For 6 crystals with the rock-salt structure that contain tellurium, Quantum ESPRESSO calculations at the PBE level give the bulk modulus, entropy at 298 K, heat capacity at 300 K and density shown below.

```
crystal	bulk modulus (GPa)	entropy at 298 K (J/(K·mol of atoms))	isobaric heat capacity at 300 K (J/(K·mol of atoms))	density (g/cm³)
PbTe	39	56.4	25.9	7.868
InTe	41	52.1	26.2	6.516
BaTe	29	51.3	25.2	4.978
MgTe	46	41.0	25.0	4.728
SrTe	32	47.0	25.1	4.726
CaTe	37	41.6	24.8	4.263
```

Density ranges from 4.263 g/cm³ for CaTe to 7.868 g/cm³ for PbTe. A higher heat capacity at 300 K tends to go with a higher density.

InTe and PbTe break the pattern. The heat capacity at 300 K of InTe is higher (26.2 J/(K·mol of atoms) against 25.9 J/(K·mol of atoms)), but its density is lower (6.516 g/cm³ against 7.868 g/cm³). Replacing one element by its heavier group neighbours gives no steady trend in density: MgTe 4.728 g/cm³, CaTe 4.263 g/cm³, SrTe 4.726 g/cm³, BaTe 4.978 g/cm³.